## Calculated volume per atom, formation energy and minimum optical phonon frequency for crystals of space group P3m1

For 11 crystals of space group P3m1 I calculated the volume per atom, formation energy and minimum optical phonon frequency with PBEsol in VASP. The results are in the table that follows.

| crystal | volume per atom (Å³) | formation energy (eV/atom) | min. optical phonon at Γ (cm⁻¹) |
|---|---|---|---|
| AlAs2P2N | 19.5 | 0.311 | 31.26 |
| NbSi2C3 | 11.6 | 0.019 | 73.81 |
| ZnPb2SeS2 | 23.0 | -0.478 | 40.91 |
| HfWC | 13.8 | -0.467 | 118.87 |
| Mg2Cd2TeSe3 | 28.8 | -0.789 | 25.52 |
| AlIn2As3 | 26.4 | -0.253 | 39.90 |
| Cu2ICl | 22.5 | -0.307 | 27.74 |
| WSi3C4 | 10.9 | 0.025 | 94.37 |
| TaNbN | 13.3 | -0.972 | 136.63 |
| SnPbC2 | 17.0 | 1.113 | 53.30 |
| LuMgCuAs2 | 19.5 | -0.764 | 81.71 |

I see a tendency for the minimum optical phonon frequency to run against the volume per atom: where the volume per atom is larger, the minimum optical phonon frequency is mostly lower. Not every crystal fits. Compared with AlAs2P2N, ZnPb2SeS2 has a larger volume per atom (23.0 Å³ versus 19.5 Å³) but a higher minimum optical phonon frequency (40.91 cm⁻¹ versus 31.26 cm⁻¹). Of all entries, TaNbN shows the highest minimum optical phonon frequency (136.63 cm⁻¹), while Mg2Cd2TeSe3 shows the lowest minimum optical phonon frequency (25.52 cm⁻¹).